Screening crystals that contain lead by band gap and mean nearest-neighbour distance

Here we give the band gap and mean nearest-neighbour distance for 8 crystals that contain lead. These are calculated values, obtained with PBEsol in GPAW.

```json
[
  {"crystal": "ZrTi2Pb3O9", "structure": "P4/mmm", "band gap (eV)": 1.59, "mean nearest-neighbour distance (Å)": 2.128},
  {"crystal": "ZnPbSe2", "structure": "R3m", "band gap (eV)": 0.50, "mean nearest-neighbour distance (Å)": 2.560},
  {"crystal": "PtPb4", "structure": "P4/nbm", "band gap (eV)": 0.00, "mean nearest-neighbour distance (Å)": 2.897},
  {"crystal": "HgPbTeS", "structure": "P3m1", "band gap (eV)": 0.00, "mean nearest-neighbour distance (Å)": 2.715},
  {"crystal": "Pb2TeSe", "structure": "P-4m2", "band gap (eV)": 0.15, "mean nearest-neighbour distance (Å)": 2.978},
  {"crystal": "TiMnPb2O6", "structure": "Fm-3m", "band gap (eV)": 0.64, "mean nearest-neighbour distance (Å)": 2.075},
  {"crystal": "GeSn3Pb3", "structure": "Cm", "band gap (eV)": 0.00, "mean nearest-neighbour distance (Å)": 2.786},
  {"crystal": "SnPbSeS", "structure": "P3m1", "band gap (eV)": 0.00, "mean nearest-neighbour distance (Å)": 2.848}
]
```

There is a general trend for the mean nearest-neighbour distance to fall as the band gap rises, although it does not hold for every crystal. Pb2TeSe goes against the trend when set beside HgPbTeS. Its band gap is larger, 0.15 eV against 0.00 eV, while its mean nearest-neighbour distance is larger, 2.978 Å against 2.715 Å.